The entries in the table are the band gap and electron affinity of 8 films that contain oxygen, computed with r2SCAN in the unnamed code.

<table>
<tr><th>crystal</th><th>crystal structure</th><th>film</th><th>band gap (eV)</th><th>electron affinity (eV)</th></tr>
<tr><td>Ba2Cu2O3(100)</td><td>C2/m</td><td>6.5 Å</td><td>2.02</td><td>1.4</td></tr>
<tr><td>SrHfO3(100)</td><td>Pnma</td><td>11.6 Å</td><td>4.22</td><td>1.8</td></tr>
<tr><td>Ba2YNbO6(110)</td><td>Fm-3m</td><td>8.9 Å</td><td>2.74</td><td>2.8</td></tr>
<tr><td>SnPbO3(110)</td><td>Cmcm</td><td>12.4 Å</td><td>2.17</td><td>3.4</td></tr>
<tr><td>Mg2Zn3CdO6(10-10)</td><td>P31m</td><td>14.9 Å</td><td>1.92</td><td>4.0</td></tr>
<tr><td>InCuO2(11-20)</td><td>R-3m</td><td>10.1 Å</td><td>0.48</td><td>4.0</td></tr>
<tr><td>ZnCdO2(110)</td><td>P4/mmm</td><td>4.5 Å</td><td>0.43</td><td>4.3</td></tr>
<tr><td>TaVO5(010)</td><td>P2_1/m</td><td>9.3 Å</td><td>1.51</td><td>5.2</td></tr>
</table>

The electron affinity and the band gap run roughly against each other: a larger electron affinity usually comes with a smaller band gap. Ba2YNbO6(110) and Ba2Cu2O3(100) show that the rule can fail. The electron affinity is larger for Ba2YNbO6(110) (2.8 eV) than for Ba2Cu2O3(100) (1.4 eV), whereas the band gap is larger for Ba2YNbO6(110) (2.74 eV) than for Ba2Cu2O3(100) (2.02 eV). Of the crystals listed, TaVO5(010) has the largest electron affinity, 5.2 eV, and Ba2Cu2O3(100) the smallest, 1.4 eV.